**Longitudinal speed of sound and density in a set of crystals of four elements**

This table collects calculated longitudinal speed of sound and density for 17 crystals of four elements, obtained with PET-OMat-S in UPET 0.3.1.

| crystal | structure | longitudinal speed of sound (km/s) | density (g/cm³) |
|---|---|---|---|
| FeNiPdPt | P2/m | 5.27 | 13.144 |
| MnNi4Pt2Ru | Pmm2 | 4.79 | 12.634 |
| TaNbCN | Pma2 | 6.70 | 11.281 |
| In2NiCu4Ag | Pm | 4.03 | 9.121 |
| HfCoPdSi2 | Cmme | 5.39 | 9.112 |
| FeRuTe2Se2 | P2/m | 4.99 | 7.860 |
| Co3Mo3Si2Ge2 | Pm | 5.92 | 7.824 |
| Al5NiCuRu3 | Pm | 6.50 | 7.048 |
| B3BiSbAs | P3m1 | 5.38 | 6.812 |
| Zn2Hg3Se2S3 | Cm | 3.49 | 6.449 |
| AlCd2AgO4 | I-42m | 4.70 | 5.885 |
| Sn3PbSeS3 | P4/mmm | 3.83 | 5.834 |
| Y2MgCdNi | Cmmm | 4.11 | 5.289 |
| Na2CoRuO4 | C2/m | 5.43 | 5.063 |
| ZnCd2C3N6 | C2/m | 5.30 | 4.443 |
| Al5GaSb2As4 | Cm | 5.13 | 4.040 |
| MgCu2SiS4 | Pmn2_1 | 5.82 | 3.367 |

For these crystals, knowing the density says little about the longitudinal speed of sound.